# Crystals of two elements: calculated maximum atomic spin moments

Here we give the maximum atomic spin moments for 16 crystals of two elements. These are calculated values, obtained with PBEsol in CP2K. Unlike the other columns, the mean atomic mass comes from the formula alone, not from the calculations.

| crystal | structure | mean atomic mass (u) | max. spin moment of an atom (μB) |
|---|---|---|---|
| VSe | NiAs type | 64.96 | 2.37 |
| VPt3 | Cu3Au type | 159.05 | 1.67 |
| FeNi3 | Cu3Au type | 57.98 | 3.01 |
| FeSn2 | I4/mcm | 97.75 | 1.90 |
| MnS2 | Pa-3 | 39.69 | 1.26 |
| Fe3O4 | Fd-3m | 33.08 | 3.68 |
| FeSe | NiAs type | 67.41 | 2.46 |
| MnO2 | Pnnm | 28.98 | 2.66 |
| NiAg | Cmmm | 83.28 | 0.35 |
| Fe2Si | I4/mmm | 46.59 | 1.26 |
| Fe2B | I4/mcm | 40.83 | 1.93 |
| Cr3Se4 | P-1 | 67.41 | 3.36 |
| VCl2 | fluorite | 40.61 | 3.27 |
| VO2 | P4_2/mnm | 27.65 | 1.19 |
| Fe3W | Cu3Au type | 87.84 | 0.80 |
| NiCu | R-3m | 61.12 | 0.22 |

NiCu and Fe3O4 mark the lower and upper limits of the maximum atomic spin moment, with 0.22 μB and 3.68 μB respectively. No clear relation between maximum atomic spin moment and mean atomic mass shows up in this table. For the other crystals the mean maximum atomic spin moment is 2.14 μB, whereas the 3 crystals that contain nickel average 1.19 μB.